Here are 19 films that contain niobium with their work function and density of states near the Fermi level. None of these numbers were measured. They come from WC calculations run in SIESTA 5.4.2. A separate method, PBEsol, was used earlier to relax the crystal structures.

```
crystal,crystal structure,film,work function (eV),DOS within 0.2 eV of the Fermi level (states/eV per atom)
Zr3Nb2(11-20),–,"8 Å, Nb at the surface",3.67,1.38
TiNbAl2Ru4(10-10),R-3m,3.7 Å,3.98,0.97
Nb2AsP(010),Imm2,5.1 Å,4.22,0.92
NbVC(11-20),P3m1,7.5 Å,3.00,0.76
TiNbCu4(110),Amm2,7.7 Å,3.50,0.75
TaNb3S8(100),Cmmm,8.5 Å,5.21,0.70
TiNbSi2(010),Cmmm,9.0 Å,3.60,0.68
NbSb2(010),C2/m,7.2 Å,4.30,0.62
TaNbN2(10-10),P-3m1,5.0 Å,4.14,0.62
Nb5Se2S2(001),C2/m,13.8 Å,3.43,0.59
TaNbC2(11-20),R-3m,4.7 Å,3.97,0.58
ZrNbP(001),Pnma,16.5 Å,3.61,0.51
Nb3Al4W3Si8(001),–,"12 Å, Al at the surface",3.08,0.49
NbVN2(11-20),P3m1,4.6 Å,3.45,0.48
Nb3W3Si8Ge4(001),–,"12 Å, Ge at the surface",4.21,0.48
Ti3NbCN3(010),Cm,4.5 Å,3.33,0.47
Nb3W3Si8As4(001),–,"12 Å, As at the surface",4.73,0.45
NbWSi4(001),–,"12 Å, Si at the surface",4.24,0.43
Ba2TiNbS6(10-10),P-3m1,11.7 Å,3.61,0.11
```

The work function ranges from 3.00 eV for NbVC(11-20) up to 5.21 eV for TaNb3S8(100). Does the work function follow the density of states near the Fermi level here? Not in any clear way. Group the crystals by whether they contain tantalum. The 3 that do have a mean work function of 4.44 eV. The others have 3.75 eV.